**Calculated effective hole mass, effective electron mass and minimum direct gap of crystals that contain hafnium**

The table below lists the effective hole mass, effective electron mass and minimum direct gap of 12 crystals that contain hafnium, calculated with PBE in CP2K. Prior to these calculations, the geometries were relaxed with PBE+D3(BJ). Only the mean atomic mass is taken directly from the formula rather than from the calculations.

| crystal | hole mass (mₑ) | electron mass (mₑ) | mean atomic mass (u) | minimum direct gap (eV) |
|---|---|---|---|---|
| ZrHf3Se4S4 (P3m1) | 0.3 | 0.502 | 89.23 | 0.668 |
| HfSnS4 (P3m1) | 0.8 | 0.546 | 70.91 | 1.760 |
| HfPt2S6 (C2/m) | 1.1 | 0.474 | 84.56 | 1.088 |
| ZrHf3SeS7 (Cm) | 0.3 | 0.496 | 77.51 | 0.709 |
| ZrHf2S6 (R-3) | 0.7 | 0.573 | 71.17 | 1.492 |
| HfSb2H2O6 (P-3m1) | 2.2 | 0.531 | 47.27 | 3.036 |
| ZrHf2S6 (P-3m1) | 0.7 | 0.590 | 71.17 | 1.484 |
| Hf2SnS6 (P-3m1) | 0.7 | 0.492 | 74.23 | 1.708 |
| Hf5SeS9 (P3m1) | 0.3 | 0.574 | 84.00 | 1.336 |
| Hf2BrN2Cl (R3m) | 1.1 | 0.958 | 83.39 | 2.519 |
| ZrHf3Se4S4 (Pm) | 0.7 | 0.451 | 89.23 | 0.670 |
| Hf2TiS6 (P-3m1) | 0.6 | 0.817 | 66.36 | 0.425 |

The minimum direct gap ranges from 0.425 eV for Hf2TiS6 to 3.036 eV for HfSb2H2O6. The data suggest that the effective hole mass is generally larger in crystals whose minimum direct gap is larger. One departure from the trend involves Hf2SnS6 and HfPt2S6: Hf2SnS6 has the larger minimum direct gap of the two (1.708 eV versus 1.088 eV) but the smaller effective hole mass (0.7 mₑ versus 1.1 mₑ). Averaged over the 4 crystals that contain selenium, the minimum direct gap is 0.846 eV, and over the others 1.689 eV.